Calculations with GPAW at the PBE level have now been completed for 9 crystals that contain calcium, and the table gives their formation energy and band gap. The column of mean atomic masses follows from each formula and needs no calculation.

```
crystal               formation energy (eV/atom)  mean atomic mass (u)  band gap (eV)
CaHfPd4P4 (C2/m)                         -0.7138                    77           0.00
CaTaFePbO6 (F-43m)                       -2.0866                    58           0.19
BaCaSn2O6 (Imm2)                         -2.1583                    51           1.47
Ca2HfSnO6 (I4/m)                         -2.7314                    47           3.97
Ca5Ge3H (I4/mcm)                         -0.6248                    47           0.00
SrCaZrTiO6 (F-43m)                       -3.1414                    36           2.45
Sr7CaTi8O24 (Pm-3m)                      -3.1120                    36           1.85
NaCa2Nb3O10 (P4/mmm)                     -2.7254                    34           1.63
CaCoO2 (P4/mmm)                          -1.8282                    33           0.00
```

In general, the formation energy is lower where the band gap is larger, with some exceptions. Against this trend, Ca2HfSnO6 has a larger band gap than SrCaZrTiO6 (3.97 eV and 2.45 eV), but its formation energy of -2.7314 eV/atom is higher than the -3.1414 eV/atom of SrCaZrTiO6.